Calculated values only: isotopically pure lattice thermal conductivity at 300 K and minimum optical phonon frequency of 6 crystals that contain selenium, obtained with VASP 6.6.1 at the PBEsol level. Unlike the other columns, the mean atomic mass needs no calculation, only the formula.

| crystal | lattice thermal conductivity at 300 K, single isotopes (W/(m K)) | mean atomic mass (u) | min. optical phonon at Γ (cm⁻¹) |
|---|---|---|---|
| Al2Se3 (I4_1md) | 2 | 58.18 | 47.31 |
| Na4SeS (P4/mmm) | 4 | 33.83 | 116.28 |
| ScAgSe2 (P-3m1) | 1 | 77.69 | 63.21 |
| Zn2BeSe2S (Imm2) | 16 | 54.96 | 70.88 |
| Be4TeSe3 (P-43m) | 88 | 50.07 | 115.97 |
| Cd2HgSeS2 (I-4m2) | 2 | 94.75 | 33.22 |

In general, the mean atomic mass falls as the minimum optical phonon frequency rises, with a few departures. Compare ScAgSe2 with Al2Se3. The minimum optical phonon frequency of ScAgSe2 is 63.21 cm⁻¹, that of Al2Se3 47.31 cm⁻¹, and yet the mean atomic mass of ScAgSe2 (77.69 u) is higher than that of Al2Se3 (58.18 u). Between Cd2HgSeS2 (33.22 cm⁻¹) and Na4SeS (116.28 cm⁻¹) lies the whole spread of minimum optical phonon frequency in this table.